Band gaps in a set of crystals that contain phosphorus

The table below lists the band gaps of 12 crystals that contain phosphorus, as calculated with GLLB-SC in GPAW. The calculations use structures that had previously been relaxed with LDA. The mean atomic mass follows from the formula and is therefore not a calculated result.

| crystal | mean atomic mass (u) | band gap (eV) |
|---|---|---|
| BP (zinc blende) | 20.9 | 1.78 |
| NaAg2PS4 (I-42m) | 49.7 | 3.29 |
| AlP (zinc blende) | 29.0 | 2.71 |
| GaPO4 (P3_121) | 27.4 | 8.21 |
| ZnSnP2 (Aem2) | 61.5 | 1.35 |
| Ga2AsP (F-43m) | 61.3 | 1.96 |
| AlIn2As2P (Cm) | 72.9 | 1.67 |
| GaAlP2 (P-4m2) | 39.7 | 2.56 |
| AlGaIn2P4 (Pmm2) | 56.3 | 2.60 |
| GaIn2P3 (Cm) | 65.4 | 1.74 |
| InCuPI (R3m) | 84.1 | 1.66 |
| AlP (wurtzite) | 29.0 | 3.27 |

The band gap is largest for GaPO4, at 8.21 eV, and smallest for ZnSnP2, at 1.35 eV. On the whole, the crystals with the higher mean atomic mass are those with the smaller band gap. Compare NaAg2PS4 with BP. The mean atomic mass is higher for NaAg2PS4 (49.7 u, against 20.9 u), while the band gap of NaAg2PS4 is larger (3.29 eV, against 1.78 eV).